**Crystals of three elements: formation energy, density and volume per atom**

The formation energy, density and volume per atom shown here were obtained from rVV10 calculations in VASP 6.6.1 for 8 crystals of three elements. The mean atomic mass followed from the formula and was therefore not one of the calculated results.

| crystal | formation energy (eV/atom) | density (g/cm³) | volume per atom (Å³) | mean atomic mass (u) |
|---|---|---|---|---|
| Ca2Bi2Te5 (P-3m1) | -0.5905 | 5.7 | 36.549 | 126 |
| SiPbSb2 (R3m) | 0.2668 | 5.5 | 36.322 | 120 |
| TiPdTe4 (P2/m) | -0.3920 | 6.6 | 27.894 | 111 |
| WSiGe (I4mm) | 0.0304 | 10.6 | 14.867 | 95 |
| W3MoS8 (P-6m2) | -0.9097 | 6.7 | 18.600 | 75 |
| ZnGeSe3 (R-3) | -0.2320 | 5.2 | 23.820 | 75 |
| WSnS4 (P3m1) | -0.4567 | 5.6 | 21.250 | 72 |
| ZnFeO2 (P4mm) | -1.0245 | 5.8 | 11.026 | 38 |

I found that a higher mean atomic mass usually went together with a larger volume per atom. An exception to this was WSiGe: its mean atomic mass (95 u) was higher than that of WSnS4 (72 u), but its volume per atom (14.867 Å³) was smaller than that of WSnS4 (21.250 Å³).

The mean volume per atom was 18.239 Å³ for the 3 crystals that contain tungsten and 27.122 Å³ for the remaining ones. At the top end, the volume per atom of Ca2Bi2Te5 was 36.549 Å³. At the bottom end was ZnFeO2, with a volume per atom of 11.026 Å³.